Logged here are 6 sheets that contain arsenic with their mean nearest-neighbour distance, interlayer binding energy, layer spacing and band gap, computed at the PBE+D3(BJ) level using VASP.

| crystal | form | mean nearest-neighbour distance (Å) | binding energy of the two layers (J/m²) | layer spacing (Å) | band gap (eV) |
|---|---|---|---|---|---|
| BiAsTeSe2 | turned 180°, Te over Se | 2.832 | 0.2496 | 10.4858 | 0.42 |
| SbAsTeSe2 | turned 180°, Se over Se | 2.772 | 0.2359 | 10.4588 | 0.46 |
| ZrAsBr | turned 180°, As over As | 2.691 | 0.3117 | 6.4277 | 0.86 |
| Cd2AsBr | parallel, Cd over Br | 2.647 | 0.2671 | 7.1446 | 0.00 |
| VAsBr | parallel, As over a hollow | 2.506 | 0.5679 | 6.2379 | 0.00 |
| Zn2AsBr | turned 180°, Br over As | 2.447 | 0.1963 | 7.2599 | 0.00 |

Where the layer spacing is larger, the interlayer binding energy is mostly lower, though not in every case. Compare BiAsTeSe2 and Zn2AsBr. Although BiAsTeSe2 has the larger layer spacing (10.4858 Å, with 7.2599 Å for Zn2AsBr), its interlayer binding energy is higher, at 0.2496 J/m² against 0.1963 J/m².